## Shear modulus, Poisson's ratio and elastic constant C13 of crystals of two elements

For 9 crystals of two elements, the shear modulus, Poisson's ratio and elastic constant C13 were calculated with PET-MAD-S 1.6, using UPET. The results are gathered in the table below.

| crystal | structure | shear modulus (GPa) | Poisson's ratio | C13 (GPa) |
|---|---|---|---|---|
| YPb2 | P6/mmm | 9 | 0.4210 | 38 |
| HgSe | wurtzite | 14 | 0.3656 | 32 |
| CdS | wurtzite | 15 | 0.3876 | 46 |
| Ge3Pb | P6_3mc | 25 | 0.2910 | 30 |
| MgO | P4_2/mnm | 42 | 0.3364 | 96 |
| ZnPt | P4/mmm | 65 | 0.3382 | 162 |
| CuIr | WC type | 93 | 0.3161 | 140 |
| SiC | P3m1 | 165 | 0.1762 | 37 |
| HfB2 | P6/mmm | 208 | 0.0980 | 93 |

The shear modulus and the Poisson's ratio tend to move in opposite directions: where the shear modulus is higher, the Poisson's ratio is mostly lower. We should not read too much into this tendency. For ZnPt the shear modulus is 65 GPa and for Ge3Pb it is 25 GPa, so ZnPt has the higher shear modulus. Its Poisson's ratio, however, is higher, at 0.3382 against 0.2910. Among the crystals in the table, YPb2 has the highest Poisson's ratio (0.4210), and HfB2 has the lowest Poisson's ratio (0.0980).